## Calculated density and volume per atom for crystals that contain cerium

This brief covers 6 crystals that contain cerium. Their density and volume per atom were calculated with MACE-MPA-0, run in MACE.

\begin{tabular}{lrrr}
\hline
crystal & structure & density (g/cm³) & volume per atom (Å³) \\
\hline
Ce4Se3O4 & Amm2 & 6.72 & 19.4 \\
CeCu2SiGe & I4mm & 7.16 & 17.1 \\
CeTaPb2O6 & R3 & 8.45 & 16.3 \\
Ce2O3 & P-3m1 & 7.15 & 15.2 \\
Th2CeO6 & Immm & 8.98 & 14.4 \\
CeHfN2 & P4/mmm & 10.38 & 13.9 \\
\hline
\end{tabular}

Where the volume per atom is larger, the density is mostly lower. Compare CeCu2SiGe with Ce2O3: the volume per atom is 17.1 Å³ against 15.2 Å³, so larger for CeCu2SiGe, while the density of CeCu2SiGe is higher, 7.16 g/cm³ against 7.15 g/cm³. Density is the mean atomic mass divided by the volume per atom. With mass in u and volume in Å³, multiplying by 1.6605 gives g/cm³.